Crystals of space group P3m1: formation energy and mean nearest-neighbour distance

Using rev-vdW-DF2 in CP2K 2026.2, formation energy and mean nearest-neighbour distance were calculated for 8 crystals of space group P3m1, and the table gives the results. The column of mean atomic mass follows from the formula alone.

\begin{tabular}{lrrr}
\hline
crystal & formation energy (eV/atom) & mean atomic mass (u) & mean nearest-neighbour distance (Å) \\
\hline
SiGe3 & 0.05 & 61.49 & 2.453 \\
Zr2Si4GeC5 & -0.06 & 35.62 & 1.997 \\
Re4Te5S3 & 0.07 & 123.25 & 2.572 \\
Mo4Se5S3 & -0.78 & 72.90 & 2.493 \\
HgZnTe2 & -0.23 & 130.29 & 2.741 \\
HfSnTe4 & -0.46 & 134.60 & 2.952 \\
HfSn2Se3S3 & -0.74 & 83.22 & 2.664 \\
Zn3HgTe2S2 & -0.51 & 89.51 & 2.495 \\
\hline
\end{tabular}

Crystals with a larger mean nearest-neighbour distance mostly have a higher mean atomic mass as well, though not without exceptions. HfSn2Se3S3 runs against this: its mean nearest-neighbour distance is larger than that of Re4Te5S3 (2.664 Å against 2.572 Å), yet its mean atomic mass, 83.22 u, is lower than the 123.25 u of Re4Te5S3.